**Computed minimum direct gap and electron affinity for films with (11-20) faces**

Using GPAW 26.7.0 with PBE0@PBE, the minimum direct gap and electron affinity were calculated for 11 films with (11-20) faces, and the results are collected below. All calculations start from geometries previously relaxed with PBEsol.

\begin{tabular}{lrrrr}
\hline
crystal & crystal structure & film & minimum direct gap (eV) & electron affinity (eV) \\
\hline
BeO(11-20) & wurtzite & 10.8 Å & 8.4 & 0.69 \\
RbKCl2(11-20) & R-3m & 11.3 Å & 6.3 & 0.83 \\
BaHfS3(11-20) & P3m1 & 4.4 Å & 4.7 & 1.81 \\
CaPbTe2(11-20) & R-3m & 6.8 Å & 1.6 & 3.16 \\
Zn3SeS2(11-20) & P3m1 & 5.8 Å & 4.2 & 3.05 \\
MgGeN2(11-20) & P3m1 & 16.0 Å & 2.5 & 3.38 \\
CdSe(11-20) & wurtzite & 8.6 Å & 3.1 & 3.72 \\
InAlN2(11-20) & P3m1 & 6.6 Å & 2.9 & 3.70 \\
AlBAs2(11-20) & R3m & 9.2 Å & 2.1 & 4.00 \\
GaN(11-20) & wurtzite & 14.3 Å & 3.8 & 3.30 \\
GaInN2(11-20) & – & 8 Å, In at the surface & 2.4 & 4.13 \\
\hline
\end{tabular}

In general, the electron affinity is smaller where the minimum direct gap is larger, although the trend is not strict. CdSe(11-20) and CaPbTe2(11-20) run against this tendency. The minimum direct gap of CdSe(11-20) is larger (3.1 eV against 1.6 eV), yet its electron affinity is larger (3.72 eV against 3.16 eV).